### Worked example: band gap, effective hole mass, formation energy and effective electron mass of crystals of space group C2

The table lists the band gap, effective hole mass, formation energy and effective electron mass of 9 crystals of space group C2. All values were calculated with PBEsol in VASP 6.6.1.

| crystal | band gap (eV) | hole mass (mₑ) | formation energy (eV/atom) | electron mass (mₑ) |
|---|---|---|---|---|
| Ge3SnO7 | 1.3 | 1.875 | -1.5734 | 0.96 |
| Y2Sc2AlGaN6 | 0.7 | 0.436 | -1.4286 | 0.31 |
| Zr3Si3N8 | 1.5 | 1.399 | -1.2830 | 0.65 |
| MgZn4CdSe6 | 1.2 | 0.249 | -0.7308 | 0.10 |
| AlGa3Ag4Se8 | 0.4 | 0.151 | -0.4513 | 0.06 |
| Ga2In3P5 | 1.0 | 0.159 | -0.2744 | 0.07 |
| SiSe2 | 1.4 | 1.178 | -0.2602 | 0.47 |
| SiSnSe4 | 1.0 | 0.944 | -0.2467 | 0.37 |
| Mg2Ge2Sb3As | 0.3 | 0.074 | -0.0749 | 0.04 |

The effective hole mass ranges from 0.074 mₑ for Mg2Ge2Sb3As to 1.875 mₑ for Ge3SnO7. The order by effective hole mass and the order by effective electron mass are the same. This holds for every crystal in the table. Now group the crystals. Those that contain gallium number 3. Their effective hole mass averages 0.249 mₑ, against 0.953 mₑ for the others.